### Table of lattice parameter a and formation energy for crystals with the cubic Laves structure

This table gives calculated lattice parameter a and formation energy for 14 crystals with the cubic Laves structure. The method is PET-OMat-S, and the program is UPET.

| crystal | a (Å) | formation energy (eV/atom) |
|---|---|---|
| In2Pb | 8.92 | 0.07 |
| CaIn2 | 8.77 | -0.38 |
| Cd2Bi | 8.56 | 0.12 |
| Ga2Pb | 8.31 | 0.05 |
| Au2Bi | 8.08 | -0.07 |
| SrPd2 | 7.94 | -0.64 |
| LaPt2 | 7.86 | -1.08 |
| ThRu2 | 7.67 | -0.28 |
| ZrW2 | 7.66 | -0.13 |
| HfAl2 | 7.47 | -0.44 |
| ZrZn2 | 7.41 | -0.30 |
| TiV2 | 7.11 | 0.07 |
| LuCo2 | 7.05 | -0.29 |
| ZrMn2 | 7.03 | -0.24 |

Knowing the formation energy of a crystal here says little about its lattice parameter a. Cd2Bi has the highest formation energy in the table, 0.12 eV/atom, and LaPt2 has the lowest, at -1.08 eV/atom.